**The lattice parameter b and lattice parameter a of crystals of space group P-1 that contain nitrogen, as calculated**

Below are the lattice parameter b and lattice parameter a of 7 crystals of space group P-1 that contain nitrogen, all calculated with PET-OMat-S in UPET.

| crystal | b (Å) | a (Å) |
|---|---|---|
| Sr2CrN3 | 5.989 | 5.75 |
| Ca4HfN4 | 6.124 | 6.13 |
| Sc2AlGaN4 | 6.169 | 5.34 |
| Sc8Al2GaInN12 | 6.326 | 6.33 |
| Sc6Al4GaInN12 | 6.891 | 6.23 |
| Rb3Ag2AuC6N6 | 8.029 | 8.03 |
| Rb3AgAu2C6N6 | 8.055 | 8.05 |

Of all the crystals here, Rb3AgAu2C6N6 has the largest lattice parameter a (8.05 Å) and Sc2AlGaN4 the smallest (5.34 Å). Broadly speaking, a crystal with a larger lattice parameter a also has a larger lattice parameter b, but the pattern is not strict. Sr2CrN3 doesn't follow this. Its lattice parameter a is larger than that of Sc2AlGaN4 (5.75 Å against 5.34 Å), yet its lattice parameter b, 5.989 Å, is smaller than the 6.169 Å of Sc2AlGaN4. A mean lattice parameter a of 5.97 Å holds for the 3 crystals that contain gallium, compared with 6.99 Å for the others.